**Table of band gaps for crystals of space group I-42d**

Using GPAW 26.7.0 at the PBEsol+D3(BJ) level, we calculated the band gaps of 10 crystals of space group I-42d. The results are tabulated below. Structural relaxation was carried out separately, using PBE, before the properties were calculated. The mean atomic mass in the table is not a calculated result but follows directly from the chemical formula.

| crystal | mean atomic mass (u) | band gap (eV) |
|---|---|---|
| SiS2 | 30.7 | 3.166 |
| ZnBeSe2 | 58.1 | 2.280 |
| AlCuSe2 | 62.1 | 0.768 |
| Al2BiSb | 96.2 | 0.346 |
| GaInN2 | 53.1 | 0.312 |
| GaCuSe2 | 72.8 | 0.000 |
| Ga2BiSb | 117.5 | 0.000 |
| TlCuSe2 | 106.5 | 0.000 |
| InCuSe2 | 84.1 | 0.000 |
| ZnGeAs2 | 72.0 | 0.000 |

The band gap and the mean atomic mass broadly move in opposite directions: crystals with a larger band gap mostly show a lower mean atomic mass. Al2BiSb and ZnGeAs2 go against this tendency. Al2BiSb has the larger band gap (0.346 eV against 0.000 eV), yet its mean atomic mass is higher (96.2 u against 72.0 u).